**A look at formation energy, phonon-limited resistivity at 300 K and transverse speed of sound in crystals of three elements**

The table below lists the formation energy, phonon-limited resistivity at 300 K and transverse speed of sound of 8 crystals of three elements, all calculated with PBEsol in the unnamed plane-wave code.

```
crystal,structure,formation energy (eV/atom),resistivity from phonons at 300 K (μΩ cm),transverse speed of sound (km/s)
HfTi2C3,Immm,-0.9048,15.79,4.77
Ti3W3Si4,Amm2,-0.5811,63.90,3.67
TiTaGe2,R-3m,-0.2731,50.27,2.41
Ca3GeN,Pm-3m,-0.8017,69.20,3.57
PtRhIr2,P4mm,-0.0053,7.04,2.99
TiAl2Co,P4/mmm,-0.5025,16.24,4.28
InAu2Pd,I-4m2,-0.2852,9.44,1.36
InCuAg,half-Heusler,0.1129,4.92,1.32
```

HfTi2C3 has the highest transverse speed of sound in the table, at 4.77 km/s, and InCuAg the lowest, at 1.32 km/s. Look down the table and a trend appears: crystals whose formation energy is higher usually have a transverse speed of sound that is lower. The trend does not hold for PtRhIr2 and InAu2Pd. With -0.0053 eV/atom against -0.2852 eV/atom, PtRhIr2 is the one whose formation energy is higher, but its transverse speed of sound is higher (2.99 km/s against 1.36 km/s). A further case involves TiAl2Co and Ca3GeN: although TiAl2Co has the higher formation energy, -0.5025 eV/atom to the -0.8017 eV/atom of Ca3GeN, the transverse speed of sound of TiAl2Co is higher, 4.28 km/s against 3.57 km/s. Averaged over the 4 crystals that contain titanium, the transverse speed of sound is 3.78 km/s. Averaged over all the others, it is 2.31 km/s.